Results for crystals with the fcc structure: Fermi velocity and density of states near the Fermi level

For each of 8 crystals with the fcc structure, the table gives Fermi velocity and density of states near the Fermi level. Values are results of r2SCAN calculations carried out with Quantum ESPRESSO 7.5. Structures were taken from a prior relaxation with PBEsol.

\begin{tabular}{lrr}
\hline
crystal & mean Fermi velocity (×10⁵ m/s) & DOS within 0.2 eV of the Fermi level (states/eV per atom) \\
\hline
Ag & 15.01 & 0.249 \\
Au & 14.19 & 0.269 \\
Cu & 11.77 & 0.277 \\
K & 8.77 & 0.705 \\
Ru & 7.19 & 1.011 \\
Ta & 5.75 & 1.150 \\
Mo & 5.60 & 1.200 \\
Hf & 4.83 & 1.339 \\
\hline
\end{tabular}

Of the crystals listed, Ag has the highest Fermi velocity, at 15.01 ×10⁵ m/s, and Hf the lowest, at 4.83 ×10⁵ m/s. In this set the density of states near the Fermi level and the Fermi velocity rank the crystals in opposite sequences, with no exceptions.